**Results for crystals of space group P1 that contain tellurium: band gap, volume per atom and density**

For this table we calculated the band gap, volume per atom and density of 7 crystals of space group P1 that contain tellurium, using PBEsol as implemented in VASP 6.6.1. The mean atomic mass column needs no calculation of its own, since the formula fixes it.

| crystal | band gap (eV) | volume per atom (Å³) | mean atomic mass (u) | density (g/cm³) |
|---|---|---|---|---|
| ZnCdHg10Te12 | 0.326 | 29.6 | 154.8 | 8.685 |
| ZnHg5Te6 | 0.348 | 29.2 | 152.8 | 8.680 |
| Zn2Cd3Hg5Te10 | 0.000 | 33.1 | 137.3 | 6.897 |
| ZnCu2SnTe3S | 0.000 | 25.6 | 90.8 | 5.882 |
| MgZn5Hg2Te4S4 | 0.000 | 25.4 | 86.9 | 5.678 |
| MgZnCd2Te2Se2 | 1.035 | 29.1 | 91.0 | 5.197 |
| LiZnPTeSe3 | 1.084 | 25.7 | 66.8 | 4.326 |

The highest density in this set belongs to ZnCdHg10Te12 (8.685 g/cm³). The lowest belongs to LiZnPTeSe3 (4.326 g/cm³). Looking at mean atomic mass and density side by side, most crystals with a higher mean atomic mass also show a higher density. An example that goes the other way: the mean atomic mass of MgZnCd2Te2Se2 (91.0 u) is higher than that of ZnCu2SnTe3S (90.8 u), and still MgZnCd2Te2Se2 has a lower density, 5.197 g/cm³ compared with 5.882 g/cm³. Although its atoms are heavier, MgZnCd2Te2Se2 is the less dense of the two because they take up more room, 29.1 Å³ per atom against 25.6 Å³ for ZnCu2SnTe3S. Grouping the rows helps here: the crystals that contain mercury, 4 in all, have a mean density of 7.485 g/cm³, and the others have a mean of 5.135 g/cm³.